**Crystals of three elements: elastic constant C44, shear modulus and volume per atom**

UPET was used with PET-OMAD-S to calculate elastic constant C44, shear modulus and volume per atom. The calculations cover 19 crystals of three elements. The table below gives the results.

| crystal | C44 (GPa) | shear modulus (GPa) | volume per atom (Å³) |
|---|---|---|---|
| Sc3InN4 (Pm-3m) | 144 | 137 | 11.530 |
| RbLaCl4 (R-3m) | 22 | 19 | 31.026 |
| Ag3BrCl2 (I4/mmm) | 5 | 8 | 21.119 |
| TiSnS4 (I-4) | 13 | 9 | 25.680 |
| Hg4Te3Se (R3m) | 10 | 11 | 33.170 |
| GaInO3 (R3c) | 65 | 75 | 11.057 |
| Zn3HgSe4 (P3m1) | 20 | 23 | 23.876 |
| WMoN2 (P-3m1) | 297 | 208 | 9.884 |
| Al4P3N (P-43m) | 67 | 52 | 17.391 |
| LiCd2Pt (Heusler) | 56 | 23 | 16.725 |
| HfTiC (R3m) | 36 | 61 | 14.535 |
| LiZnH2 (P4/mmm) | 31 | 24 | 8.960 |
| LiAlCu2 (Heusler) | 82 | 40 | 12.291 |
| LiW2O6 (Fm-3m) | 64 | 115 | 12.514 |
| CrWO6 (P4/nmm) | 22 | 46 | 14.033 |
| AlCuAg (half-Heusler) | 8 | 9 | 16.534 |
| Al2Ru3Mo3 (R32) | 113 | 97 | 14.306 |
| ScTaC2 (R-3m) | 180 | 169 | 11.444 |
| TiMoN (I-4m2) | 89 | 104 | 11.671 |

For Hg4Te3Se, the volume per atom is 33.170 Å³. No other crystal in the table reaches this value. At the other end, LiZnH2 has the smallest volume per atom, 8.960 Å³. Sorting by volume per atom gives a rough picture of the shear modulus. Crystals with a larger volume per atom mostly have a lower shear modulus. Compare LiW2O6 with LiZnH2. The volume per atom is 12.514 Å³ for LiW2O6 and 8.960 Å³ for LiZnH2, so it is larger for LiW2O6. The shear modulus is 115 GPa for LiW2O6 and 24 GPa for LiZnH2, which is higher for LiW2O6.